For 11 point defects in crystals that contain arsenic, the outward shift of the neighbours and density of states near the Fermi level were calculated with PBEsol, using the unnamed code, and are summarised in the table.

| crystal | crystal structure | defect | mean outward shift of neighbours (Å) | DOS within 0.4 eV of the Fermi level (states/eV per atom) |
|---|---|---|---|---|
| InBiSbAs | R3m | As-on-In antisite, cell of 28 atoms | -0.08 | 0.53 |
| CdCuAsBr | – | Cu vacancy, sheet, cell of 35 atoms | -0.65 | 0.24 |
| Al5GaAs3N3 | P3m1 | N vacancy (site 2 of 3), cell of 47 atoms | -0.10 | 0.17 |
| Ti4As3 | I-43d | As-on-Ti antisite, cell of 28 atoms | 0.01 | 0.71 |
| KFe2As2 | I4/mmm | As-on-Fe antisite, cell of 25 atoms | 0.09 | 0.71 |
| Li2Mg2BiAs | Pmm2 | Mg vacancy (3-fold site), cell of 35 atoms | 0.11 | 0.18 |
| LiAuAsCl | Pmmn | Au-on-Cl antisite, cell of 32 atoms | 0.12 | 0.23 |
| CsCd4As3 | R-3m | Cs vacancy, cell of 31 atoms | -0.01 | 0.24 |
| NaFeAs | P4/nmm | Na vacancy, cell of 23 atoms | -0.01 | 0.65 |
| NbAsP | C2/m | Nb-on-P antisite, cell of 36 atoms | 0.27 | 0.24 |
| Ga5Sb4As | R3m | Ga vacancy (site 1 of 5), cell of 29 atoms | -0.38 | 0.24 |

A clear connection between the outward shift of the neighbours and the density of states near the Fermi level is not apparent in these data.